Crystals that contain silicon: shear modulus, maximum zone-centre phonon frequency without LO shift and density

For 10 crystals that contain silicon I computed the shear modulus, maximum zone-centre phonon frequency without LO shift and density with PET-OMAD-S in UPET 0.3.1, and the results are collected in the table below. The mean atomic mass given in the table is derived from the formula alone.

```
crystal             shear modulus (GPa)  mean atomic mass (u)  max. phonon at Γ, no LO shift (cm⁻¹)  density (g/cm³)
ZrSi7C8 (Pm)                     117.53                    24                                   884            3.606
LaAlSi (I4_1md)                   44.22                    65                                   412            4.825
TiTa2NbSi4 (Pmm2)                 67.70                    77                                   418            8.307
Ta2W2Si3Ge (Pmm2)                 64.31                   111                                   430           12.007
Pt2SiGe (Pmn2_1)                  59.35                   123                                   392           13.150
Hf2SiGeO8 (Pmmm)                  96.36                    49                                   922            7.592
Ag4HgRh2Si (R3m)                  22.38                   108                                   340           11.501
SnSiO4 (I4_1/amd)                 90.75                    35                                   977            5.466
NbW2Mo2Si10 (Fmmm)               153.48                    62                                   406            7.638
Nb2W2Si3Ge (Pmm2)                 72.15                    89                                   433            9.570
```

The maximum zone-centre phonon frequency without LO shift is highest for SnSiO4, at 977 cm⁻¹, and lowest for Ag4HgRh2Si, at 340 cm⁻¹. As a rough rule in this table, the maximum zone-centre phonon frequency without LO shift is lower for crystals whose mean atomic mass is higher, although not every pair follows it. One pair that goes against the trend is Ta2W2Si3Ge and NbW2Mo2Si10. The mean atomic mass is 111 u for Ta2W2Si3Ge and 62 u for NbW2Mo2Si10, while the maximum zone-centre phonon frequency without LO shift is 430 cm⁻¹ and 406 cm⁻¹, so the maximum zone-centre phonon frequency without LO shift of Ta2W2Si3Ge is higher despite its higher mean atomic mass. The same happens with Nb2W2Si3Ge and LaAlSi, where Nb2W2Si3Ge has a higher mean atomic mass of 89 u against 65 u for LaAlSi and still ends up with a higher maximum zone-centre phonon frequency without LO shift, 433 cm⁻¹ as opposed to 412 cm⁻¹.